# Computed mean nearest-neighbour distance, band gap, effective electron mass and density for crystals that contain tellurium

The following table gives calculated mean nearest-neighbour distance, band gap, effective electron mass and density for 12 crystals that contain tellurium. The calculations used r2SCAN+D4 and were carried out in VASP. Keep in mind that these calculations say nothing about whether every crystal listed can actually be made. Some are known only on paper.

```
crystal      structure  mean nearest-neighbour distance (Å)  band gap (eV)  electron mass (mₑ)  density (g/cm³)
Si2TeS3             Cm                                2.196           2.20                 0.8              2.8
Al4TeSeS2         P3m1                                2.435           0.78                 0.5              3.2
SiTeS             Ima2                                2.266           1.34                 0.5              3.4
K3NaTe2O6          P-3                                2.138           3.93                 1.2              3.8
Si2Te3S             Cm                                2.335           0.96                 0.6              3.9
MgZn3Te4          P3m1                                2.654           1.90                 0.1              5.1
La2Te2S           R-3m                                3.100           1.37                 0.6              5.2
Zn3Cd2TeSe4       Imm2                                2.536           1.06                 0.1              5.5
Sb2Te2Se           R3m                                2.952           0.48                 0.1              6.2
BiSb3Te6            Pm                                3.020           0.43                 0.1              6.6
BaLiLaTeO6       F-43m                                2.111           4.04                 1.6              6.7
InBiTe3            R3m                                3.004           0.37                 0.2              7.0
```

The mean nearest-neighbour distance spans a range from 2.111 Å for BaLiLaTeO6 up to 3.100 Å for La2Te2S. In most rows, a larger mean nearest-neighbour distance is paired with a smaller effective electron mass. Treat this as a tendency, not a rule. La2Te2S and Zn3Cd2TeSe4 go against this tendency. The mean nearest-neighbour distance of La2Te2S (3.100 Å) is larger than that of Zn3Cd2TeSe4 (2.536 Å), yet its effective electron mass (0.6 mₑ) is larger than the effective electron mass of Zn3Cd2TeSe4 (0.1 mₑ).